Listed here are the minimum direct gaps of 10 crystals that contain nitrogen, as obtained from GLLB-SC calculations run in GPAW 26.7.0. We took the crystal structures from an earlier relaxation with PBEsol. One column, the mean atomic mass, comes from the formula rather than from the calculations.

```
crystal    structure  mean atomic mass (u)  minimum direct gap (eV)
Hf2SiN4        I-42d                 63.01                      3.5
HfSiGe4N8       C2/m                 43.51                      2.1
AlBN2          P-4m2                 16.45                      5.4
AlN        rock salt                 20.49                      7.9
Hf3Si3N8          R3                 52.27                      4.9
Si4GeSnN8         P1                 29.70                      4.7
Si3Ge3N8         P-6                 29.59                      5.1
SrHfN2          R-3m                 73.53                      2.2
Si5SnN8         R-3m                 26.51                      4.8
Zr3Si3N8          Pm                 33.57                      3.8
```

Of the crystals in the table, AlN has the largest minimum direct gap (7.9 eV) and HfSiGe4N8 the smallest (2.1 eV). If one sorts the crystals by mean atomic mass, the minimum direct gap mostly moves the other way: a higher mean atomic mass tends to come with a smaller minimum direct gap. The tendency does not hold for Hf2SiN4 and HfSiGe4N8. With 63.01 u against 43.51 u, Hf2SiN4 has the higher mean atomic mass, but with 3.5 eV against 2.1 eV, its minimum direct gap is larger. If we separate the 4 crystals that contain hafnium from the rest, their mean minimum direct gap is 3.2 eV, against 5.3 eV for the rest.